# Results for crystals of space group Pmm2: transverse speed of sound and volume per atom

For 15 crystals of space group Pmm2, the transverse speed of sound and volume per atom were calculated with PET-MAD-S 1.6 using UPET. The results are collected in the following table.

```
crystal	transverse speed of sound (km/s)	volume per atom (Å³)
ZnAg6Sn	1.53	17.7
Mg2ZnHgTe3S	1.81	29.8
Mg3CdTe2SeS	2.04	29.2
InCuSeS	2.07	22.8
GaTlAsP	2.22	25.1
GaInSbP	2.40	27.1
PtIrW2	2.66	15.1
VPtIrRe	2.70	14.1
Sr2Li2AsP	2.78	23.3
Al2Ga2SbAs3	2.83	24.4
AlGa3SbP3	3.20	22.3
TiNbMo2Si4	3.46	14.9
YScIn2N4	3.87	12.8
Nb4CN3	4.77	10.9
TiMoN2	5.13	9.8
```

The data suggest an inverse link between volume per atom and transverse speed of sound, in the sense that a lower transverse speed of sound is mostly found together with a larger volume per atom. The trend does not hold for all pairs. The volume per atom of GaInSbP is larger than that of ZnAg6Sn (27.1 Å³ against 17.7 Å³), but its transverse speed of sound is higher (2.40 km/s against 1.53 km/s).